## Calculated lattice parameter c and volume per atom for crystals of space group P-6

For this table I ran CP2K with optB88-vdW on 8 crystals of space group P-6 and took their lattice parameter c and volume per atom from the output.

```
crystal	c (Å)	volume per atom (Å³)
Ga2Pt6Ge	3.71	16.0
GaPt6SiGe	3.64	15.6
Pt6Si2Ge	3.65	15.4
Si3Ge3N8	3.02	11.6
Ta2NbN3	2.93	11.6
Ta2RuN3	2.96	11.5
TiTa2N3	2.88	11.2
Ta2VN3	2.85	10.8
```

Of all the crystals here, Ga2Pt6Ge has the largest lattice parameter c, 3.71 Å, and Ta2VN3 the smallest lattice parameter c, 2.85 Å. Where the volume per atom is larger, the lattice parameter c is mostly larger as well. One case that goes against this is GaPt6SiGe and Pt6Si2Ge: GaPt6SiGe has the larger volume per atom of the two (15.6 Å³ against 15.4 Å³), yet its lattice parameter c of 3.64 Å is smaller than the 3.65 Å of Pt6Si2Ge. I averaged the lattice parameter c separately: 3.67 Å for the 3 crystals that contain platinum, and 2.93 Å for the rest.